Listed here are 13 boron vacancies together with their outward shift of the neighbours, defect formation energy and maximum shift of a host atom. All values were obtained from PBEsol calculations carried out in VASP 6.6.1.

| crystal | crystal structure | defect | mean outward shift of neighbours (Å) | defect formation energy (eV) | max. shift of a host atom (Å) |
|---|---|---|---|---|---|
| InBP2 | R3m | B vacancy, cell of 27 atoms | -0.272 | -1.308 | 1.80 |
| AlBSb2 | R3m | B vacancy, cell of 27 atoms | -0.180 | -1.368 | 1.54 |
| B5P4N | Cm | B vacancy (site 1 of 5), cell of 29 atoms | -0.083 | 3.436 | 0.14 |
| RuReB4 | P-6m2 | B vacancy (site 2 of 2), cell of 23 atoms | -0.040 | 2.673 | 0.05 |
| TaB2 | P6/mmm | B vacancy, cell of 23 atoms | -0.021 | -1.191 | 0.03 |
| Fe2B | I4/mcm | B vacancy, cell of 23 atoms | -0.016 | 1.903 | 0.05 |
| CoNiB | Fmmm | B vacancy, −2.4% biaxial strain in the (100) plane, cell of 23 atoms | -0.015 | 1.613 | 0.04 |
| B4C | R-3m | B vacancy (next to 6 B), cell of 29 atoms | 0.040 | 5.016 | 0.17 |
| TaB | Cmcm | B vacancy, cell of 27 atoms | 0.056 | 1.258 | 0.06 |
| BaTiB2O6 | R-3 | B vacancy, cell of 29 atoms | 0.078 | 10.277 | 0.19 |
| MoB2 | R-3m | B vacancy (site 1 of 2), cell of 23 atoms | 0.086 | 2.150 | 0.09 |
| AlInBN3 | Cm | B vacancy (next to 3 N), cell of 35 atoms | 0.289 | 5.686 | 0.61 |
| Al3GaB2N6 | Cm | B vacancy (site 2 of 2), cell of 35 atoms | 0.365 | 7.035 | 0.51 |

There is a general tendency for the outward shift of the neighbours to be larger when the defect formation energy is higher. The tendency does not hold for the B vacancy in B5P4N and the B vacancy in TaB: the B vacancy in B5P4N has the higher defect formation energy of the two, 3.436 eV against 1.258 eV, but its outward shift of the neighbours, -0.083 Å, is smaller than that of the B vacancy in TaB, 0.056 Å. The highest defect formation energy belongs to the B vacancy in BaTiB2O6 (10.277 eV), the lowest to the B vacancy in AlBSb2 (-1.368 eV). The 3 crystals that contain nitrogen have a mean defect formation energy of 5.386 eV, compared with 2.102 eV for the rest.

Only neutral defects are treated, and the energies assume exchange of atoms with the pure elements.